All values in the table below are results of calculations with SevenNet-l3i5+D3(BJ) in SevenNet. They give the lattice parameter a, Debye temperature, elastic constant C12 and maximum zone-centre phonon frequency without LO shift of 7 crystals of space group R32 that contain oxygen.

| crystal | a (Å) | elastic Debye temperature (K) | C12 (GPa) | max. phonon at Γ, no LO shift (cm⁻¹) |
|---|---|---|---|---|
| ScAlO3 | 5.0837 | 774.31 | 161.6 | 685 |
| Mg2SiCO6 | 4.8437 | 608.78 | 42.3 | 1311 |
| AlInO3 | 5.2162 | 581.67 | 172.1 | 688 |
| YGaO3 | 5.4451 | 481.17 | 141.2 | 623 |
| YInO3 | 5.6610 | 422.56 | 132.4 | 576 |
| CdSnO3 | 5.6168 | 355.56 | 143.1 | 611 |
| Sr2SiCO6 | 5.4721 | 340.01 | 55.2 | 1344 |

A larger lattice parameter a goes, as a rule, with a lower Debye temperature. A counterexample is provided by YInO3 and Sr2SiCO6. The lattice parameter a is 5.6610 Å for YInO3 and 5.4721 Å for Sr2SiCO6, so that of YInO3 is larger. The Debye temperature is 422.56 K for YInO3 and 340.01 K for Sr2SiCO6, so that of YInO3 is higher. The Debye temperature ranges from 340.01 K for Sr2SiCO6 to 774.31 K for ScAlO3.